# Calculated values: minimum direct gaps of crystals of space group R3m

This table covers 15 crystals of space group R3m. Their minimum direct gaps were obtained from calculations with PBE in SIESTA 5.4.2. The calculations start from structures that had already been relaxed with PBEsol. Mean atomic masses in the table follow from the formulas and are not outputs of the calculations.

| crystal | minimum direct gap (eV) | mean atomic mass (u) |
|---|---|---|
| Al4GaSb4P | 0.2 | 69.57 |
| GeSnTe2 | 0.4 | 111.63 |
| MgTiAu2Ge2 | 0.5 | 101.90 |
| ZrSiC2 | 1.0 | 35.83 |
| AlAgPt3O8 | 1.1 | 65.24 |
| Y2ScAlN4 | 1.1 | 38.22 |
| HfSi6C7 | 1.2 | 30.79 |
| YSc2Al2N5 | 1.3 | 30.28 |
| Y2ScGaN4 | 1.4 | 43.56 |
| Y2ScInN4 | 1.5 | 49.20 |
| MgCdS2 | 2.0 | 50.21 |
| Si6SnC7 | 2.2 | 26.52 |
| MgGaInO4 | 2.2 | 38.98 |
| MgScGaO4 | 3.3 | 29.00 |
| Al2O3 | 4.2 | 20.39 |

Where the mean atomic mass is higher, the minimum direct gap is usually smaller. One departure from the trend concerns MgCdS2 and ZrSiC2. The mean atomic mass is 50.21 u for MgCdS2 and 35.83 u for ZrSiC2, while the minimum direct gap is 2.0 eV and 1.0 eV respectively, so the minimum direct gap of MgCdS2 is larger. Averaged over the 4 crystals that contain oxygen, the minimum direct gap is 2.7 eV, compared with 1.2 eV for the remaining entries. The minimum direct gap increases steadily down the group in the series Y2ScAlN4 1.1 eV, Y2ScGaN4 1.4 eV, Y2ScInN4 1.5 eV.